Below you will find ionisation energy, electron affinity and minimum direct gap of 8 films with (111) faces. The numbers come from PBEsol calculations run in CP2K 2026.2.

| crystal | crystal structure | film | ionisation energy (eV) | electron affinity (eV) | minimum direct gap (eV) |
|---|---|---|---|---|---|
| SrF2(111) | fluorite | 13.3 Å | 7.7 | 1.208 | 6.6 |
| BaCl2(111) | fluorite | 4.2 Å | 7.1 | 2.006 | 5.2 |
| CaCl2(111) | fluorite | 15.3 Å | 7.5 | 2.405 | 5.0 |
| Si(111) | diamond | 12.6 Å, H-capped | 4.7 | 3.668 | 1.7 |
| Rb2PdCl6(111) | Fm-3m | 17.1 Å | 6.6 | 5.436 | 1.2 |
| Ca2Si(111) | antifluorite | 12.4 Å | 2.8 | 2.074 | 0.8 |
| Cu2O(111) | Pn-3m | 9.8 Å | 5.0 | 4.540 | 0.5 |
| Ge(111) | diamond | 16.4 Å, H-capped | 4.4 | 4.117 | 0.2 |

For minimum direct gap, the range runs from 0.2 eV for Ge(111) up to 6.6 eV for SrF2(111). In most cases a higher ionisation energy goes along with a larger minimum direct gap. CaCl2(111) and BaCl2(111) are a case where it does not hold. CaCl2(111) has 7.5 eV for ionisation energy and BaCl2(111) has 7.1 eV, yet the minimum direct gap of CaCl2(111) is smaller, at 5.0 eV against 5.2 eV.